The following table holds the minimum direct gap and ionisation energy of 13 films with (001) faces. Each value was obtained from an SCAN calculation in VASP. The structures used here come from an earlier relaxation with r2SCAN.

```
crystal	crystal structure	film	minimum direct gap (eV)	ionisation energy (eV)
SrTe(001)	rock salt	13.4 Å	2.27	4.73
BiVO4(001)	I4_1/a	11.6 Å	2.45	7.54
YbS(001)	rock salt	8.5 Å	2.52	5.16
BaO(001)	rock salt	8.2 Å	2.55	3.21
NaIO4(001)	I4_1/a	11.7 Å	2.63	8.68
GeO2(001)	P4_12_12	14.4 Å	2.69	8.35
MgC2(001)	I4/mmm	14.1 Å	2.73	7.06
MgSe(001)	rock salt	8.2 Å	3.00	5.62
BaTeO3(001)	P2_1/m	20.3 Å	3.08	5.30
TiO2(001)	Pnma	18.1 Å	3.10	6.90
Cs3HF2(001)	Immm	19.2 Å	3.34	3.00
Al2Ge2O7(001)	C2/c	13.7 Å	4.01	8.23
RbF(001)	rock salt	11.5 Å	5.72	6.05
```

Sorting the crystals by minimum direct gap leaves their ionisation energies without a recognizable pattern. At 5.72 eV, the minimum direct gap of RbF(001) is the largest in the table. At the other end stands SrTe(001), with 2.27 eV.